The table lists the effective hole mass, formation energy, minimum direct gap and volume per atom of 13 crystals that contain bismuth, all calculated with r2SCAN in the unnamed plane-wave code.

\begin{tabular}{lrrrr}
\hline
crystal & hole mass (mₑ) & formation energy (eV/atom) & minimum direct gap (eV) & volume per atom (Å³) \\
\hline
K3Li3Bi2 (P-6m2) & 0.3 & -0.40 & 0.59 & 34.3 \\
Sr2ZnBiP (P2\_1/m) & 0.1 & -1.00 & 0.68 & 31.1 \\
NaMgBi (P4/nmm) & 0.3 & -0.53 & 0.75 & 28.9 \\
CaLiBi (P4/nmm) & 0.2 & -0.94 & 1.14 & 26.5 \\
LaNiBi (half-Heusler) & 0.2 & -0.76 & 0.89 & 25.1 \\
BiBrO (Pnma) & 1.1 & -1.22 & 3.31 & 22.4 \\
Bi4AsIO4 (C2/m) & 0.2 & -0.91 & 0.66 & 20.4 \\
Sr2TaBiO6 (Pmm2) & 1.2 & -2.62 & 2.53 & 16.8 \\
AgBiO2 (P4mm) & 0.6 & -0.65 & 0.98 & 15.5 \\
LiBiTeO6 (Imma) & 3.2 & -1.09 & 0.84 & 15.4 \\
NbBiO4 (Pnna) & 2.5 & -2.30 & 3.55 & 14.0 \\
Mg2BiSb3O12 (Cmm2) & 1.6 & -1.81 & 1.16 & 11.6 \\
ScAl2BiO6 (R32) & 1.3 & -2.82 & 2.99 & 10.1 \\
\hline
\end{tabular}

Sorting the table by effective hole mass shows the volume per atom decreasing for the most part. An exception is LiBiTeO6: its effective hole mass is larger than that of ScAl2BiO6 (3.2 mₑ against 1.3 mₑ), yet its volume per atom is larger (15.4 Å³ against 10.1 Å³). K3Li3Bi2 shows the largest volume per atom in the table (34.3 Å³), ScAl2BiO6 the smallest (10.1 Å³). Averaged over the 8 crystals that contain oxygen, the volume per atom is 15.8 Å³, against 29.2 Å³ for the others.